**Crystals that contain silicon: density of states near the Fermi level, mean nearest-neighbour distance and basal-plane Drude plasma energy**

We calculated the density of states near the Fermi level, mean nearest-neighbour distance and basal-plane Drude plasma energy of 8 crystals that contain silicon with PBEsol in VASP, and the table summarizes the results.

| crystal | DOS within 0.2 eV of the Fermi level (states/eV per atom) | mean nearest-neighbour distance (Å) | basal-plane Drude plasma energy (eV) |
|---|---|---|---|
| Ni2Ru2SiGe (P4mm) | 1.14 | 2.352 | 3.60 |
| HfNi2Si2 (I4/mmm) | 0.51 | 2.365 | 4.71 |
| NaIrSi3 (I4mm) | 0.36 | 2.509 | 5.84 |
| TaWSi (P3m1) | 0.59 | 2.557 | 4.79 |
| HfTaNbSi3 (I4mm) | 0.61 | 2.561 | 4.77 |
| ZrTaSi2 (R-3m) | 0.58 | 2.587 | 4.44 |
| TiMoSi4 (P4/mmm) | 0.33 | 2.611 | 4.79 |
| SrSi2Pb2 (P-3m1) | 0.26 | 2.900 | 3.94 |

We see no clear trend connecting the basal-plane Drude plasma energy to the density of states near the Fermi level here. NaIrSi3 has the highest basal-plane Drude plasma energy in the table (5.84 eV), and Ni2Ru2SiGe the lowest (3.60 eV).